## Crystals that contain rhodium: computed formation energy, mean nearest-neighbour distance and density

Using the unnamed code at the PBEsol level, we obtain the formation energy, mean nearest-neighbour distance and density of 11 crystals that contain rhodium, listed in the table. We take the mean atomic mass directly from the formula, not from the calculations.

```json
[
  {"crystal": "Al3Ni2Rh", "structure": "P4/mmm", "formation energy (eV/atom)": -0.80, "mean nearest-neighbour distance (Å)": 2.50, "density (g/cm³)": 6.8, "mean atomic mass (u)": 50.2},
  {"crystal": "RhP2", "structure": "P2_1/c", "formation energy (eV/atom)": -0.47, "mean nearest-neighbour distance (Å)": 2.25, "density (g/cm³)": 6.3, "mean atomic mass (u)": 55.0},
  {"crystal": "Al3RhRu2", "structure": "P4/mmm", "formation energy (eV/atom)": -0.81, "mean nearest-neighbour distance (Å)": 2.57, "density (g/cm³)": 8.1, "mean atomic mass (u)": 64.3},
  {"crystal": "RhSn2", "structure": "fluorite", "formation energy (eV/atom)": -0.45, "mean nearest-neighbour distance (Å)": 2.74, "density (g/cm³)": 9.0, "mean atomic mass (u)": 113.4},
  {"crystal": "LiYbRhSb", "structure": "F-43m", "formation energy (eV/atom)": -0.69, "mean nearest-neighbour distance (Å)": 2.84, "density (g/cm³)": 9.5, "mean atomic mass (u)": 101.2},
  {"crystal": "TaRh", "structure": "P4/nmm", "formation energy (eV/atom)": -0.40, "mean nearest-neighbour distance (Å)": 2.61, "density (g/cm³)": 15.0, "mean atomic mass (u)": 141.9},
  {"crystal": "LiScRhSb", "structure": "F-43m", "formation energy (eV/atom)": -0.89, "mean nearest-neighbour distance (Å)": 2.75, "density (g/cm³)": 7.1, "mean atomic mass (u)": 69.1},
  {"crystal": "Al3RhIr2", "structure": "P4/mmm", "formation energy (eV/atom)": -0.98, "mean nearest-neighbour distance (Å)": 2.58, "density (g/cm³)": 11.8, "mean atomic mass (u)": 94.7},
  {"crystal": "LiLuRhSb", "structure": "F-43m", "formation energy (eV/atom)": -0.84, "mean nearest-neighbour distance (Å)": 2.81, "density (g/cm³)": 9.9, "mean atomic mass (u)": 101.6},
  {"crystal": "Pt3Rh", "structure": "Cu3Au type", "formation energy (eV/atom)": -0.01, "mean nearest-neighbour distance (Å)": 2.75, "density (g/cm³)": 19.5, "mean atomic mass (u)": 172.0},
  {"crystal": "Al3Cu2Rh", "structure": "P4/mmm", "formation energy (eV/atom)": -0.50, "mean nearest-neighbour distance (Å)": 2.56, "density (g/cm³)": 6.6, "mean atomic mass (u)": 51.8}
]
```

The mean nearest-neighbour distance is largest for LiYbRhSb, at 2.84 Å, and smallest for RhP2, at 2.25 Å. In most cases a higher mean atomic mass comes with a larger mean nearest-neighbour distance. TaRh departs from this tendency. Its mean atomic mass is higher than that of LiYbRhSb (141.9 u against 101.2 u), but its mean nearest-neighbour distance is smaller (2.61 Å against 2.84 Å).